Crystals of space group C2/m compared by maximum zone-centre phonon frequency without LO shift, density and Young's modulus

This covers 9 crystals of space group C2/m. The maximum zone-centre phonon frequency without LO shift, density and Young's modulus in the table were all obtained from PET-OMat-S calculations in UPET.

```
crystal     max. phonon at Γ, no LO shift (cm⁻¹)  density (g/cm³)  Young's modulus (GPa)
W4Mo3                                      240.5           15.161                  340.6
Fe4Ni                                      296.1            8.077                  181.7
Zr4TiN5                                    520.8            6.859                  329.7
HfTiN2                                     598.1            9.801                  360.9
MgNiPd2O4                                  613.5            6.466                  167.3
Li3Al2NiO6                                 622.0            3.785                  206.3
TaNb3C4                                    641.8            9.260                  409.4
ZrHfTiN3                                   650.4            8.889                  340.1
CrCo2CuO4                                  691.6            5.856                  128.2
```

There is a general tendency for the Young's modulus to be higher where the density is higher, with some exceptions. W4Mo3 and TaNb3C4 go against it. The density of W4Mo3 is higher than that of TaNb3C4 (15.161 g/cm³ and 9.260 g/cm³), but the Young's modulus of W4Mo3 is lower: 340.6 GPa compared with 409.4 GPa. The Young's modulus ranges from 128.2 GPa for CrCo2CuO4 up to 409.4 GPa for TaNb3C4.